# Results for crystals of space group Cm: formation energy, band gap and volume per atom

This table holds the formation energy, band gap and volume per atom of 7 crystals of space group Cm. All values were computed in VASP 6.6.1 at the PBE level.

```
crystal     formation energy (eV/atom)  band gap (eV)  volume per atom (Å³)
Mg10Al3Cd                        −0.01            0.0                 21.74
Al4Sb3P                          −0.24            0.6                 27.61
Ga8Sb3As5                        −0.25            0.0                 26.06
AlGa2SbAs2                       −0.30            0.3                 25.69
Al7InP4N4                        −0.69            0.4                 15.62
ScB3N4                           −0.93            0.7                  8.73
CaZnO2                           −2.10            1.9                 14.48
```

No crystal here has a volume per atom above that of Al4Sb3P, which is 27.61 Å³, and none has one below that of ScB3N4, which is 8.73 Å³. In most cases a crystal whose formation energy is higher than another's also has a volume per atom that is larger. This does not hold for Mg10Al3Cd against Ga8Sb3As5. With −0.01 eV/atom its formation energy is higher than the −0.25 eV/atom of Ga8Sb3As5, but its volume per atom is smaller: 21.74 Å³ compared with 26.06 Å³. Averaged over the 3 crystals that contain antimony, the volume per atom is 26.45 Å³. Over the rest it is 15.14 Å³.

Measured volumes are usually a little smaller than those from PBE, so the calculated densities are a little low.